Crystals of space group C2: band gaps

I computed band gaps for 9 crystals of space group C2 with HSE06@PBE, using GPAW 26.7.0. The results are in the table. The geometries come from an earlier PBE+D3(BJ) relaxation. The mean atomic mass is not computed. I derived it from the formula.

```
crystal,band gap (eV),mean atomic mass (u)
ZnHg2Te3,0.783,141.6
Hg3SeS2,1.578,124.1
ZnHg2Se3,1.212,117.2
ZnHg2S3,2.107,93.8
InPTe2S2,0.946,77.5
SiGeAs2Cl2,1.515,53.6
SeS2,2.133,47.7
ZnCdP2S6,3.034,43.2
AlB5P3N3,1.883,18.0
```

The band gap is largest for ZnCdP2S6, with 3.034 eV, and smallest for ZnHg2Te3, with 0.783 eV. A larger band gap tends to go with a lower mean atomic mass, though not in every case. Hg3SeS2 and InPTe2S2 go against this. Hg3SeS2 has the larger band gap (1.578 eV against 0.946 eV), yet its mean atomic mass is higher: 124.1 u against 77.5 u. In the series ZnHg2S3 2.107 eV, ZnHg2Se3 1.212 eV, ZnHg2Te3 0.783 eV, one element steps down its group, and the band gap falls at each step.